Survey of net spin moments per atom in crystals that contain silver

For this screening we calculated the net spin moments per atom of 7 crystals that contain silver using PBEsol as implemented in PySCF 2.15.1, and the results are collected in the table. One column, the mean atomic mass, is simply worked out from the formula rather than calculated.

```
crystal     structure  mean atomic mass (u)  net moment per atom (μB)
GdAg        CsCl type                 132.6                      3.80
EuAgSb       P6_3/mmc                 127.2                      2.34
GdAgGe          P-62m                 112.6                      2.35
CoAg          WC type                  83.4                      0.86
NiAg        CsCl type                  83.3                      0.11
NiAg           P4/mmm                  83.3                      0.17
Al5Ag2IrRu       Pmm2                  71.5                      0.09
```

The largest net spin moment per atom belongs to GdAg and the smallest net spin moment per atom to Al5Ag2IrRu, with 3.80 μB and 0.09 μB respectively. Sorting the table by mean atomic mass shows that the net spin moment per atom mostly increases along with it, in the sense that a higher mean atomic mass tends to go with a larger net spin moment per atom. Not every crystal fits, though. EuAgSb has a mean atomic mass of 127.2 u against 112.6 u for GdAgGe, but its net spin moment per atom, at 2.34 μB, is smaller than the 2.35 μB of GdAgGe.